The table below lists the maximum gap near the Fermi level and defect formation energy of 7 lithium interstitials, all calculated with r2SCAN in VASP.

| crystal | crystal structure | defect | max. gap near the Fermi level (eV) | defect formation energy (eV) |
|---|---|---|---|---|
| Li6PBrO5 | F-43m | Li interstitial, cell of 53 atoms | 6.028 | 3.6 |
| Si5Ge2C | I-4 | Li interstitial, cell of 33 atoms | 0.479 | 0.6 |
| C | diamond | Li interstitial, cell of 33 atoms | 4.212 | 8.7 |
| CdHgSeS | P3m1 | Li interstitial, cell of 37 atoms | 0.211 | −1.0 |
| YNbO4 | P2_1 | Li interstitial, cell of 25 atoms | 2.708 | −0.2 |
| PbS | rock salt | Li interstitial, cell of 33 atoms | 0.572 | −0.3 |
| GaCuSiSe4 | I-4 | Li interstitial, cell of 36 atoms | 1.800 | −0.2 |

- The maximum gap near the Fermi level is largest for the Li interstitial in Li6PBrO5, at 6.028 eV, and smallest for the Li interstitial in CdHgSeS, at 0.211 eV.
- Crystals with a higher defect formation energy tend to have a larger maximum gap near the Fermi level as well, though the trend is not strict.
- This does not hold for the Li interstitial in Si5Ge2C and the Li interstitial in YNbO4: the defect formation energy of the Li interstitial in Si5Ge2C is higher (0.6 eV compared with −0.2 eV), but its maximum gap near the Fermi level is smaller, 0.479 eV against 2.708 eV.

The defect energies are for neutral defects, with atoms exchanged with the pure elements.